**Band gaps for a set of crystals that contain yttrium**

This table gives calculated values of the band gaps for 13 crystals that contain yttrium. The calculations used LDA as implemented in ABINIT 10.8.3. The column for mean atomic mass is derived from the formula rather than from the calculations.

| crystal | structure | band gap (eV) | mean atomic mass (u) |
|---|---|---|---|
| YIr | CsCl type | 0.000 | 140.6 |
| Y2BrNF2 | P-6m2 | 2.471 | 51.6 |
| YScNi2Bi2 | P-4m2 | 0.188 | 111.5 |
| YPtBi | half-Heusler | 0.000 | 164.3 |
| YSc2Ga2N5 | Imm2 | 0.731 | 38.8 |
| Y6GaInN8 | C2/m | 0.731 | 51.9 |
| Y6AlInN8 | C2/m | 0.606 | 49.2 |
| YNiSb | half-Heusler | 0.308 | 89.8 |
| YAlIn2N4 | Cmmm | 0.641 | 50.2 |
| Cs2YAgF6 | Fm-3m | 3.019 | 57.7 |
| YGaAs2 | P-4m2 | 0.000 | 77.1 |
| YCu | CsCl type | 0.000 | 76.2 |
| YAlGa2N4 | Pm | 1.741 | 38.9 |

As a rule, a larger band gap goes with a lower mean atomic mass, though the pattern is not strict. One counterexample is Cs2YAgF6, whose band gap of 3.019 eV is larger than that of Y6AlInN8 (0.606 eV), although its mean atomic mass, 57.7 u, is higher than the 49.2 u of Y6AlInN8.